This table brings together 16 films with (110) faces and their surface energy and mean nearest-neighbour distance. The numbers come from PET-MAD-S 1.6 calculations run in UPET 0.3.1.

```
crystal	crystal structure	film	surface energy (J/m²)	mean nearest-neighbour distance (Å)
Mn(110)	fcc	13.5 Å	3.231	2.3421
Ru(110)	fcc	5.3 Å	3.072	2.5597
HfN(110)	rock salt	8.0 Å	2.845	2.1954
WMoSi4(110)	Cmme	3.9 Å	2.555	2.3766
MgSiN2(110)	I-42d	9.8 Å	2.199	1.7920
Ga2O3(110)	C2/m	9.0 Å	1.690	1.8333
ScInN2(110)	P4/mmm	6.9 Å	1.135	2.2432
YCu(110)	CsCl type	7.3 Å	1.068	2.8948
InAuPdPt(110)	Pmm2	4.8 Å	1.062	2.7736
SrF2(110)	fluorite	12.2 Å	0.662	2.4510
AgSn2(110)	I4/mmm	11.4 Å	0.493	2.9024
CdS(110)	zinc blende	18.6 Å	0.457	2.5112
ZnTe(110)	zinc blende	6.5 Å	0.376	2.5981
Sn(110)	I4/mmm	10.0 Å	0.330	3.1446
NaBr(110)	rock salt	8.5 Å	0.325	2.8676
PbSe(110)	rock salt	8.8 Å	0.279	2.8571
```

If you sort the crystals by surface energy, the mean nearest-neighbour distance generally falls as you go, if not at every single step. Ru(110) goes against this: its surface energy is higher than that of ScInN2(110) (3.072 J/m² against 1.135 J/m²), yet its mean nearest-neighbour distance is larger (2.5597 Å against 2.2432 Å). Mn(110) is a further exception. Its surface energy is higher than that of MgSiN2(110) (3.231 J/m² against 2.199 J/m²), yet its mean nearest-neighbour distance is larger than that of MgSiN2(110) (2.3421 Å against 1.7920 Å). No crystal here goes above the mean nearest-neighbour distance of Sn(110), which is 3.1446 Å, or below that of MgSiN2(110), which is 1.7920 Å.